### Table of effective hole mass, minimum direct gap and effective electron mass for crystals that contain indium

For 11 crystals that contain indium, the table gives the effective hole mass, minimum direct gap and effective electron mass as calculated with PBE+D3 in SIESTA 5.4.2. Prior to these calculations, the structures were relaxed with PBE+D3(BJ). Mean atomic masses are taken from the formulas, not from the calculations.

```
crystal,structure,hole mass (mₑ),minimum direct gap (eV),mean atomic mass (u),electron mass (mₑ)
GaIn5Se6,Cm,0.114,0.354,93.1,0.068
GaIn3Se4,Cm,0.121,0.358,91.3,0.074
Ga5In3Se8,Cm,0.172,0.586,82.8,0.091
Ga3InSe4,P3m1,0.178,0.590,80.0,0.093
Ga3InSe4,Cm,0.180,0.628,80.0,0.096
In2SeS,P3m1,0.192,0.570,85.2,0.101
Ga3In3Se4S2,Cm,0.206,0.651,77.8,0.112
GaInSeS,P3m1,0.244,0.724,73.9,0.129
Ga5InSe4S2,Cm,0.253,0.911,70.3,0.129
GaIn3S4,Cm,0.285,0.899,67.8,0.156
Ga3InS4,P3m1,0.400,1.254,56.5,0.180
```

Of all entries, Ga3InS4 has the largest effective hole mass and GaIn5Se6 the smallest effective hole mass, with 0.400 mₑ and 0.114 mₑ. In general, the effective hole mass is larger for crystals whose effective electron mass is larger.